**Point defects in crystals that contain titanium: density of states near the Fermi level and distance to the site's neighbours**

We calculate the density of states near the Fermi level and distance to the site's neighbours of 16 point defects in crystals that contain titanium with PBE, using the unnamed code, and collect the results in the table below.

```
crystal     crystal structure                             defect  DOS within 0.4 eV of the Fermi level (states/eV per atom)  mean distance to neighbours (Å)
HfTi2WO8                 Cmm2         Mo-doped, cell of 24 atoms                                                        0.4                            2.084
TiAlO3                    R-3         Zr-doped, cell of 40 atoms                                                        0.2                            2.109
Ti5C2N3                  C2/m                            4.76% B                                                        0.3                            2.169
HfTi3C2N2                  Pm         Nb-doped, cell of 32 atoms                                                        0.3                            2.184
Hf5TiN6                 P-3m1                            4.17% C                                                        0.3                            2.196
Hf2Ti4C3N3                 C2          B-doped, cell of 36 atoms                                                        0.3                            2.235
HfTiSi2                Pmc2_1         Mn-doped, cell of 32 atoms                                                        0.4                            2.671
HfTi7Si8                   Pm         Zr-doped, cell of 32 atoms                                                        0.4                            2.703
ZrTiPt2Si4                 Pm                           12.5% Au                                                        0.4                            2.740
TiSi                     Cmmm                             25% Ge                                                        0.6                            2.782
MgTiSnTe4                   –  Au-doped, sheet, cell of 28 atoms                                                        0.6                            2.832
Ti3TaSi4                 Pmmm         Mg-doped, cell of 32 atoms                                                        0.6                            2.842
TiNbGe4                  Amm2         Mg-doped, cell of 30 atoms                                                        0.5                            2.848
TiTaAl2                  P2/m         Cd-doped, cell of 36 atoms                                                        0.9                            2.946
TiTaAlC                 P-3m1         Zn-doped, cell of 32 atoms                                                        0.3                            2.980
HfTi3                  P4/mmm         Ta-doped, cell of 32 atoms                                                        1.7                            2.989
```

The density of states near the Fermi level and the distance to the site's neighbours follow a common tendency, with a higher density of states near the Fermi level generally going with a larger distance to the site's neighbours. TiSi with 25% Ge departs from this trend: its density of states near the Fermi level is higher than that of Zn-doped TiTaAlC (0.6 states/eV per atom against 0.3 states/eV per atom), yet its distance to the site's neighbours is smaller (2.782 Å against 2.980 Å).

Mo-doped HfTi2WO8 also departs from the trend. It has the higher density of states near the Fermi level (0.4 states/eV per atom against 0.3 states/eV per atom for B-doped Hf2Ti4C3N3), yet its distance to the site's neighbours is smaller (2.084 Å against 2.235 Å). With 2.989 Å, Ta-doped HfTi3 tops the table in distance to the site's neighbours, and Mo-doped HfTi2WO8 comes last with 2.084 Å.